# Computed surface energy, minimum direct gap and ionisation energy for films with (110) faces

Here are 9 films with (110) faces. We calculated their surface energy, minimum direct gap and ionisation energy with r2SCAN, using the unnamed plane-wave code.

```
crystal,crystal structure,film,surface energy (J/m²),minimum direct gap (eV),ionisation energy (eV)
SnO2(110),Pbcn,7.3 Å,1.425,2.0,7.60
HfSnO4(110),I4_1/amd,9.6 Å,1.135,2.6,7.46
SiS2(110),I-42d,13.6 Å,0.667,2.9,7.03
HfO2(110),Pca2_1,3.6 Å,1.347,4.8,6.65
Y2Si2O7(110),C2/m,5.4 Å,1.235,4.3,6.32
ZnCN2(110),I-42d,12.4 Å,0.416,3.9,6.31
SnSeS(110),Imma,5.4 Å,0.321,1.3,5.94
ZnBeTe2(110),I-42d,8.3 Å,0.367,2.6,5.54
GaInP2(110),Pmn2_1,3.6 Å,0.817,0.5,4.85
```

For the ionisation energy, the two ends are SnO2(110) at 7.60 eV and GaInP2(110) at 4.85 eV. Now compare the ionisation energy with the surface energy. A higher ionisation energy mostly comes with a higher surface energy.

Here's an exception. The ionisation energy of HfSnO4(110), 7.46 eV, is higher than the 6.65 eV of HfO2(110). Even so, the surface energy of HfSnO4(110) is lower: 1.135 J/m², where HfO2(110) has 1.347 J/m². Compare Y2Si2O7(110) and ZnCN2(110). The ionisation energy is almost the same, 6.32 eV and 6.31 eV. The surface energy isn't: 1.235 J/m² against 0.416 J/m².